Calculated values of bulk modulus and Debye temperature are reported here for 9 crystals that contain arsenic. All calculations used PET-OMat-S as implemented in UPET.

| crystal | bulk modulus (GPa) | elastic Debye temperature (K) |
|---|---|---|
| AlGa3In4As8 (I-4m2) | 53 | 268.7 |
| Al5InAs5P (Cm) | 66 | 362.8 |
| In4As3P (I-42m) | 50 | 248.4 |
| Fe2SbAsS2 (P2_1) | 153 | 502.4 |
| SrCaAsCl (Pmmm) | 36 | 286.4 |
| Al2In3Sb3As2 (Imm2) | 46 | 234.6 |
| B12AsP (R3m) | 184 | 1142.7 |
| Al4SbAs3 (Pm-3m) | 73 | 300.9 |
| Ga2BiAs (P3m1) | 43 | 188.5 |

Of all entries, B12AsP shows the highest bulk modulus (184 GPa) and SrCaAsCl the lowest (36 GPa). Crystals with a higher bulk modulus tend to have a higher Debye temperature as well. The tendency does not hold for In4As3P compared with SrCaAsCl. With bulk modulus values of 50 GPa and 36 GPa, their Debye temperatures are 248.4 K and 286.4 K, so the Debye temperature of In4As3P is lower.

These calculations do not show whether all of these crystals can be made. Some of them exist only on paper.